### Formation energy and volume per atom of crystals of space group Pmm2

Below you'll find 16 crystals of space group Pmm2 with their formation energy and volume per atom. These are calculated values. The method was PBEsol, run in VASP 6.6.1. The mean atomic mass was not calculated. It is read off from the formula of each crystal.

```
crystal,formation energy (eV/atom),mean atomic mass (u),volume per atom (Å³)
Fe3Co,0.03,57,9.805
Ti3TaN4,-1.54,48,9.855
Nb2CN,-0.94,53,10.780
Ni8SiGe3,-0.40,60,11.233
TaRuSn2O6,-1.65,62,12.784
MnFeW2Si4,-0.13,74,12.958
MgZn4In3Pt4,-0.44,118,16.474
GaBAsP,-0.09,47,16.602
TiSiSnC,0.41,52,17.008
TaNb3Sb4,-0.16,118,20.703
ScAgTeS,-0.94,78,22.203
Ag5Bi3Sb4,0.12,138,24.249
LaAuBiSb,-0.74,167,26.097
YAlAsP,-0.62,55,26.300
Zn2CdHgTe2Se2,-0.40,107,28.128
Al2Ga2BiSb3,-0.06,96,29.629
```

The highest formation energy belongs to TiSiSnC, with 0.41 eV/atom. The lowest belongs to TaRuSn2O6, with -1.65 eV/atom. In this set, the formation energy doesn't follow the volume per atom in any clear direction. The 3 crystals that contain tantalum have a mean formation energy of -1.12 eV/atom. The others average -0.32 eV/atom.